A table of ionisation energy, electron affinity and minimum direct gap for films with (0001) faces

For 15 films with (0001) faces, the ionisation energy, electron affinity and minimum direct gap were computed with PBE in CP2K, and the results appear in the table. The structures used here had first been relaxed with PBEsol.

| crystal | crystal structure | film | ionisation energy (eV) | electron affinity (eV) | minimum direct gap (eV) |
|---|---|---|---|---|---|
| ScGa3O6(0001) | – | 9 Å, Sc at the surface | 3.9 | 1.218 | 2.82 |
| Li3Bi(0001) | P6_3/mmc | 4.2 Å | 3.0 | 1.996 | 0.95 |
| Na3Sb(0001) | P6_3/mmc | 18.9 Å | 2.9 | 2.278 | 0.58 |
| MgTiO3(0001) | R-3 | 18.5 Å | 5.9 | 2.306 | 3.60 |
| Sr3GaN3(0001) | P6_3/m | 8.1 Å | 3.4 | 2.648 | 0.88 |
| LiNbO3(0001) | R-3 | 9.4 Å | 6.9 | 2.893 | 4.05 |
| Si3N4(0001) | – | 7 Å, N at the surface | 6.0 | 4.029 | 2.06 |
| Si15As2N18(0001) | – | 7 Å, As at the surface | 5.3 | 4.061 | 1.28 |
| Ga2O3(0001) | – | 9 Å, Ga at the surface | 7.0 | 4.106 | 2.94 |
| RbMo3Te3(0001) | P6_3/m | 4.6 Å | 4.5 | 4.281 | 0.19 |
| Si15P2N18(0001) | – | 7 Å, P at the surface | 5.9 | 4.491 | 1.74 |
| GeO2(0001) | P3_221 | 15.2 Å | 8.4 | 4.880 | 3.55 |
| Sn3N4(0001) | P6_3/m | 6.9 Å | 5.3 | 5.100 | 0.25 |
| In2O3(0001) | R-3c | 7.3 Å | 6.8 | 5.120 | 1.65 |
| SnO2(0001) | P3_221 | 10.4 Å | 7.3 | 5.376 | 1.90 |

At one end of the range was LiNbO3(0001), with a minimum direct gap of 4.05 eV. At the other was RbMo3Te3(0001), with 0.19 eV. Crystals with a higher ionisation energy mostly had a larger minimum direct gap as well. The tendency did not hold for SnO2(0001) and MgTiO3(0001). Although SnO2(0001) had the higher ionisation energy, 7.3 eV against 5.9 eV, its minimum direct gap was smaller (1.90 eV against 3.60 eV). Among the 7 crystals that contain oxygen, the minimum direct gap averaged 2.93 eV, against 0.99 eV among the rest.